For 9 carbon vacancies, the following table gives the maximum shift of a host atom and outward shift of the neighbours. All values were calculated with Tersoff, using LAMMPS.

| crystal | crystal structure | defect | max. shift of a host atom (Å) | mean outward shift of neighbours (Å) |
|---|---|---|---|---|
| Si5C3 | Cm | C vacancy (site 3 of 3), cell of 31 atoms | 1.282 | -0.19 |
| Si3C5 | P-43m | C vacancy (next to 4 C), cell of 31 atoms | 0.552 | 0.55 |
| Si3C | P3m1 | C vacancy (site 1 of 2), cell of 31 atoms | 0.495 | 0.17 |
| Si9C | I-4m2 | C vacancy, cell of 49 atoms | 0.422 | 0.42 |
| Si7C | P-4m2 | C vacancy, cell of 31 atoms | 0.327 | -0.05 |
| Si5C | I-4m2 | C vacancy, cell of 53 atoms | 0.316 | 0.32 |
| SiC2 | P3m1 | C vacancy (site 1 of 4), −1.2% biaxial strain in the (0001) plane, cell of 23 atoms | 0.298 | 0.29 |
| SiC7 | P-42m | C vacancy (site 2 of 3), −1% biaxial strain in the (001) plane, cell of 31 atoms | 0.270 | 0.27 |
| SiC | R3m | C vacancy (site 4 of 5), cell of 39 atoms | 0.081 | 0.05 |

The largest outward shift of the neighbours in the table belongs to the C vacancy in Si3C5, at 0.55 Å, and the smallest to the C vacancy in Si5C3, at -0.19 Å. In this table, outward shift of the neighbours and maximum shift of a host atom show no clear relation to each other.